**Calculated maximum atomic spin moments of crystals of three elements**

The table lists maximum atomic spin moments for 9 crystals of three elements, calculated with PBE in Quantum ESPRESSO. Mean atomic masses come from the chemical formulas, not from the calculations.

| crystal | structure | mean atomic mass (u) | max. spin moment of an atom (μB) |
|---|---|---|---|
| Ga2NiO4 | R3m | 37 | 1.404 |
| MnPtF6 | R-3 | 46 | 3.904 |
| Al3CoAg | R3m | 50 | 1.238 |
| Mn2GaSi | Pmn2_1 | 52 | 2.406 |
| Ta3VO8 | P2/m | 60 | 1.669 |
| Fe4Te3S | I4mm | 80 | 1.854 |
| Co6PbSb | P4/mmm | 85 | 1.171 |
| Ga2FeTe4 | P-42m | 101 | 3.094 |
| FePt2Ir | Heusler | 160 | 3.095 |

Of all entries, MnPtF6 reaches the largest maximum atomic spin moment, 3.904 μB, while Co6PbSb has the smallest maximum atomic spin moment, 1.171 μB. A plot of maximum atomic spin moment against mean atomic mass for these crystals would show scatter rather than a trend.